# Computed band gaps for crystals of space group Cmmm

Using GPAW and PBE, we obtained the band gaps of 8 crystals of space group Cmmm, listed in the table that follows. All structures were taken from an earlier relaxation with r2SCAN. Unlike the calculated values, the mean atomic mass comes from the formula rather than from the calculations.

```
crystal    mean atomic mass (u)  band gap (eV)
In3Ag                    113.08            0.0
HfWSi4                    79.11            0.0
HfMoS4                    67.11            0.0
TaWMo                    153.58            0.0
Sr2I2O                    89.01            2.5
La2ScTaO7                 55.97            2.7
Sr2Br2O                   70.21            3.3
Sr2Cl2O                   52.43            3.5
```

Broadly, where the band gap is larger, the mean atomic mass is lower. Compare Sr2I2O and HfMoS4. Sr2I2O has the larger band gap, 2.5 eV against 0.0 eV, yet the mean atomic mass of Sr2I2O, at 89.01 u, is higher than the 67.11 u of HfMoS4. Of the crystals listed, 4 contain oxygen. Their band gap averages 3.0 eV, against 0.0 eV for the remaining ones.